The table below gives electron affinity and minimum direct gap for 9 films that contain silicon, calculated with PBE using VASP.

\begin{tabular}{lrrrr}
\hline
crystal & crystal structure & film & electron affinity (eV) & minimum direct gap (eV) \\
\hline
SiGe2C(11-20) & P3m1 & 7.2 Å & 4.50 & 0.558 \\
SiSn(11-20) & R-3m & 6.4 Å, H-capped & 3.61 & 1.276 \\
Si4GeSn(11-20) & P3m1 & 6.1 Å, H-capped & 3.37 & 1.459 \\
Si3Ge(001) & P2/m & 13.5 Å, H-capped & 3.74 & 0.700 \\
SiC(10-10) & wurtzite & 21.4 Å, H-capped & 2.46 & 2.832 \\
Cd2Si2SbAs3(11-20) & – & 8 Å, Sb at the surface & 4.42 & 0.432 \\
SiGe(100) & Pnma & 16.3 Å, H-capped & 3.90 & 0.425 \\
Si3GeC2(100) & Imm2 & 8.1 Å & 4.89 & 0.374 \\
ZnSiN2(11-20) & R3m & 6.1 Å & 4.24 & 1.449 \\
\hline
\end{tabular}

As a rule, the electron affinity is smaller where the minimum direct gap is larger. This is a tendency, not a strict law. SiGe2C(11-20) and SiGe(100) are an example where the tendency fails: the minimum direct gap of SiGe2C(11-20) is larger (0.558 eV against 0.425 eV), and still its electron affinity, 4.50 eV, is larger than the 3.90 eV found for SiGe(100).

Compare ZnSiN2(11-20) with Si3Ge(001) as well: ZnSiN2(11-20) has the larger minimum direct gap of the two, 1.449 eV against 0.700 eV, and still its electron affinity, 4.24 eV, is larger than the 3.74 eV found for Si3Ge(001). The electron affinity ranges from 2.46 eV for SiC(10-10) to 4.89 eV for Si3GeC2(100).